I computed minimum optical phonon frequency, mean nearest-neighbour distance and maximum zone-centre phonon frequency without LO shift for 10 crystals that contain thallium with MACE-MPA-0, using MACE. The results are in the table. The mean atomic mass is not a calculated result. It follows from the formula.

| crystal | min. optical phonon at Γ (cm⁻¹) | mean nearest-neighbour distance (Å) | mean atomic mass (u) | max. phonon at Γ, no LO shift (cm⁻¹) |
|---|---|---|---|---|
| LiTi4TlO8 (F-43m) | 99.23 | 2.065 | 37.91 | 603.4 |
| InTlP2 (R3m) | 45.74 | 2.592 | 95.29 | 309.1 |
| HfZnTl2S4 (C2/m) | −42.48 | 2.635 | 97.61 | 301.6 |
| InTl2AgCl6 (P-3m1) | −47.09 | 2.716 | 84.41 | 253.0 |
| NaTlCl3 (Fm-3m) | −111.59 | 2.911 | 66.74 | 235.2 |
| TlSb2 (P6/mmm) | 22.74 | 3.252 | 149.30 | 53.4 |
| MgTl2N2 (R-3m) | 43.89 | 2.337 | 92.22 | 448.4 |
| AlTlCO (P6_3mc) | 34.99 | 2.039 | 64.84 | 577.5 |
| TlCu7O4 (C2/m) | 32.51 | 1.920 | 59.43 | 644.0 |
| TaNbTl6O8 (Amm2) | −39.04 | 2.199 | 101.76 | 776.2 |

The mean nearest-neighbour distance ranges from 1.920 Å for TlCu7O4 to 3.252 Å for TlSb2. A larger mean nearest-neighbour distance tends to go with a lower maximum zone-centre phonon frequency without LO shift, though not in every case. TaNbTl6O8 and AlTlCO go against this. TaNbTl6O8 has the larger mean nearest-neighbour distance (2.199 Å against 2.039 Å), yet its maximum zone-centre phonon frequency without LO shift is higher: 776.2 cm⁻¹ against 577.5 cm⁻¹.

I report imaginary phonon frequencies as negative numbers here. Any such entry shows that the structure is not stable as given.